### Calculated band gaps for crystals that contain tin

This table covers band gaps for 10 crystals that contain tin. The numbers come from calculations. They were run in VASP with G0W0@PBE. These calculations used fixed structures. They had been relaxed earlier with r2SCAN+D3(BJ). The mean atomic mass comes straight from the chemical formula. It is not part of the calculations.

| crystal | structure | band gap (eV) | mean atomic mass (u) |
|---|---|---|---|
| Sn2SeS3 | Cm | 1.82 | 69 |
| SnI4 | P-43m | 2.53 | 125 |
| Sn2SeS3 | P-1 | 1.83 | 69 |
| SnPbS4 | P3m1 | 0.90 | 76 |
| GeSn2Se6 | P-31m | 0.87 | 87 |
| GeSnSe3S | P3m1 | 0.62 | 77 |
| SnPbI6 | R3 | 1.67 | 136 |
| SnPbBr6 | P312 | 3.21 | 101 |
| HfSnSe2S2 | P-3m1 | 0.87 | 87 |
| SnH4N2F2 | C2/m | 5.54 | 21 |

Among these crystals, SnH4N2F2 has the largest band gap. GeSnSe3S has the smallest one. In this set, the mean atomic mass does not follow the band gap in any clear way.